**Crystals that contain oxygen: minimum direct gaps**

Calculated with TPSS in VASP 6.6.1, the minimum direct gaps of 17 crystals that contain oxygen are collected in the table below. r2SCAN was used beforehand to relax the crystal structures. No calculation is involved in the mean atomic mass, which is taken from the formula.

```
crystal	structure	minimum direct gap (eV)	mean atomic mass (u)
ScPb2PO6	P4/mmm	0.86	58.63
TaSbO5	Pmc2_1	1.08	54.67
TiAl2PbO6	R32	1.19	40.50
Mg2Zn3CdO6	Pmmm	1.37	37.76
Ta2NbVO10	Pm	1.66	47.55
BaNaZrBiO6	F-43m	1.72	55.65
TaNb2VO10	Pm	1.81	41.26
Mg2CdWO6	Imm2	2.00	44.09
LiInO2	P6_3/mmc	2.13	38.44
MgZnO2	Cmmm	2.17	30.42
PbTiO3	I4/m	2.31	60.61
NaHf2BiO6	P4/mmm	2.77	68.49
HfSnO4	P2_1/m	3.10	60.20
Li2ZrTeO6	R3	3.71	32.87
Hf3SnO8	P2	4.06	65.18
ZrHfGe2O8	I-4	4.40	45.25
Y3ScO6	R-3	4.76	40.77
```

With 4.76 eV, Y3ScO6 has the largest minimum direct gap listed, while ScPb2PO6 has the smallest at 0.86 eV. No clear relation between mean atomic mass and minimum direct gap can be seen in this table. A mean minimum direct gap of 3.58 eV is found for the 4 crystals that contain hafnium, against 2.06 eV for the others.